### Summary of density of states near the Fermi level and work function for films with (110) faces that contain molybdenum

This memo reports the density of states near the Fermi level and work function of 9 films with (110) faces that contain molybdenum. All values were calculated with PBEsol using SIESTA 5.4.2. All crystal structures had been relaxed with r2SCAN before the present calculations were made.

```json
[
  {"crystal": "Ru2Mo(110)", "crystal structure": "C2/m", "film": "10.5 Å", "DOS within 0.2 eV of the Fermi level (states/eV per atom)": 1.01, "work function (eV)": 3.9},
  {"crystal": "Nb2Mo3(110)", "crystal structure": "I4/mmm", "film": "6.7 Å", "DOS within 0.2 eV of the Fermi level (states/eV per atom)": 1.12, "work function (eV)": 4.3},
  {"crystal": "TiNb2Mo3(110)", "crystal structure": "P4/mmm", "film": "9.0 Å", "DOS within 0.2 eV of the Fermi level (states/eV per atom)": 1.05, "work function (eV)": 4.2},
  {"crystal": "TaNb4Mo5(110)", "crystal structure": "P4/mmm", "film": "6.8 Å", "DOS within 0.2 eV of the Fermi level (states/eV per atom)": 1.19, "work function (eV)": 4.3},
  {"crystal": "Ta4WMo5(110)", "crystal structure": "P4/mmm", "film": "4.5 Å", "DOS within 0.2 eV of the Fermi level (states/eV per atom)": 1.36, "work function (eV)": 4.4},
  {"crystal": "Ta5CoMo4(110)", "crystal structure": "P4/mmm", "film": "9.0 Å", "DOS within 0.2 eV of the Fermi level (states/eV per atom)": 0.85, "work function (eV)": 4.4},
  {"crystal": "TaMoN(110)", "crystal structure": "P4/nmm", "film": "4.3 Å", "DOS within 0.2 eV of the Fermi level (states/eV per atom)": 0.59, "work function (eV)": 3.6},
  {"crystal": "TiTa4Mo5(110)", "crystal structure": "P4/mmm", "film": "9.0 Å", "DOS within 0.2 eV of the Fermi level (states/eV per atom)": 0.93, "work function (eV)": 4.4},
  {"crystal": "Pd8Mo(110)", "crystal structure": "I4/mmm", "film": "17.4 Å", "DOS within 0.2 eV of the Fermi level (states/eV per atom)": 0.92, "work function (eV)": 4.9}
]
```

The work function ranges from 3.6 eV for TaMoN(110) to 4.9 eV for Pd8Mo(110). Comparing density of states near the Fermi level with work function across the table does not reveal a consistent trend.